**Computed band gaps for crystals that contain caesium**

The table lists the band gaps of 7 crystals that contain caesium, calculated with LDA in VASP. All structures were first relaxed with PBE and then used for these calculations. The column of mean atomic mass is fixed by the composition and does not depend on the calculations.

```json
[
  {"crystal": "Cs2IBr (P4/mmm)", "band gap (eV)": 3.31, "mean atomic mass (u)": 118.16},
  {"crystal": "CsGeI3 (P2_1/m)", "band gap (eV)": 2.31, "mean atomic mass (u)": 117.25},
  {"crystal": "Cs2PdBr4 (P4/mmm)", "band gap (eV)": 1.31, "mean atomic mass (u)": 98.84},
  {"crystal": "Cs2ZrAsP (Immm)", "band gap (eV)": 0.00, "mean atomic mass (u)": 92.59},
  {"crystal": "CsRbFe4As4 (Cmmm)", "band gap (eV)": 0.00, "mean atomic mass (u)": 74.14},
  {"crystal": "Cs2LiOs2O6 (R-3)", "band gap (eV)": 0.00, "mean atomic mass (u)": 68.11},
  {"crystal": "CsAlH4 (I-4m2)", "band gap (eV)": 4.03, "mean atomic mass (u)": 27.32}
]
```

Knowing the mean atomic mass of a crystal in this set says little about its band gap.

LDA usually gives band gaps below the measured values.